For 9 point defects in crystals that contain tin, the distance to the site's neighbours, change in volume per atom and substitution energy were calculated with rev-vdW-DF2 using VASP, and the results are given below.

\begin{tabular}{lrrrrr}
\hline
crystal & crystal structure & defect & mean distance to neighbours (Å) & change in volume (\%) & substitution energy (eV) \\
\hline
SnBiSbTe4 & R3m & Zr-doped, cell of 28 atoms & 2.956 & -0.551 & -1.04 \\
MoSnSe4 & P-6m2 & P-doped, cell of 24 atoms & 2.465 & -2.203 & 0.91 \\
SnCl2 & Pnma & Al-doped, cell of 24 atoms & 2.801 & 0.736 & 0.08 \\
HfSnS4 & P3m1 & Zr-doped, cell of 24 atoms & 2.570 & 0.241 & 0.05 \\
ZnSnTeSe & P3m1 & Al-doped, cell of 32 atoms & 2.571 & -0.140 & -0.04 \\
SnO & P4/nmm & Hf-doped, cell of 32 atoms & 2.042 & -2.514 & -2.04 \\
HfSnSe2S2 & P3m1 & Ga-doped, cell of 24 atoms & 2.619 & -1.740 & 0.26 \\
Sn2SeS3 & P3m1 & Al-doped, cell of 24 atoms & 2.485 & -4.443 & -0.68 \\
SnSeS & P3m1 & Mo-doped, cell of 24 atoms & 2.452 & -1.991 & -0.12 \\
\hline
\end{tabular}

The change in volume per atom and the distance to the site's neighbours tend to rise together: a larger change in volume per atom usually goes with a larger distance to the site's neighbours. An exception is Zr-doped HfSnS4, whose change in volume per atom of 0.241 % is larger than that of Zr-doped SnBiSbTe4 (-0.551 %), while its distance to the site's neighbours, 2.570 Å, is smaller than that of Zr-doped SnBiSbTe4, 2.956 Å. The distance to the site's neighbours ranges from 2.042 Å for Hf-doped SnO to 2.956 Å for Zr-doped SnBiSbTe4. Only neutral defects are considered, and each energy assumes that atoms are exchanged with the pure elements.